### Table of band gaps for crystals that contain zinc

The band gaps shown here for 19 crystals that contain zinc come from mBJ calculations run in VASP. These calculations start from structures that were relaxed with PBEsol beforehand. The mean atomic mass isn't a calculated result. It follows directly from the formula. These calculations don't settle whether all of the crystals can be made, and some have so far appeared only on paper.

| crystal | structure | band gap (eV) | mean atomic mass (u) |
|---|---|---|---|
| Zn2Hg4Te3Se3 | Pm | 0.2 | 129 |
| ZnCd3HgTe5 | P1 | 1.5 | 124 |
| ZnCd2Te3 | Cc | 2.0 | 112 |
| Zn4CdTe5 | I-4m2 | 2.3 | 101 |
| ZnCdSe2 | P3m1 | 2.2 | 84 |
| ZnCu2SiSe4 | I-4 | 1.5 | 67 |
| Ba2ZnTeO6 | Fm-3m | 2.8 | 56 |
| Zn3CdS4 | P3m1 | 2.9 | 55 |
| MgZn4SeS4 | R3m | 3.2 | 49 |
| Mg2Zn3HgO6 | C2 | 2.1 | 45 |
| ZnCdGeO4 | Imma | 2.6 | 45 |
| MgZn2S3 | P3m1 | 3.9 | 42 |
| ZnO | zinc blende | 2.5 | 41 |
| Mg2Zn3S5 | R3m | 4.0 | 41 |
| ZnBe3Se2S2 | P3m1 | 4.1 | 39 |
| Mg3Zn4CdO8 | R-3m | 2.8 | 36 |
| LiZnPS4 | I-4 | 3.6 | 33 |
| ZnSiO3 | Ibam | 6.0 | 28 |
| Mg3ZnO4 | P3m1 | 4.0 | 25 |

- The band gap ranges from 0.2 eV for Zn2Hg4Te3Se3 up to 6.0 eV for ZnSiO3.
- In most cases, the crystals with a higher mean atomic mass show a smaller band gap.
- Not every pair fits. The mean atomic mass of MgZn4SeS4 is higher than that of ZnO (49 u against 41 u), and still the band gap of MgZn4SeS4 is larger (3.2 eV against 2.5 eV).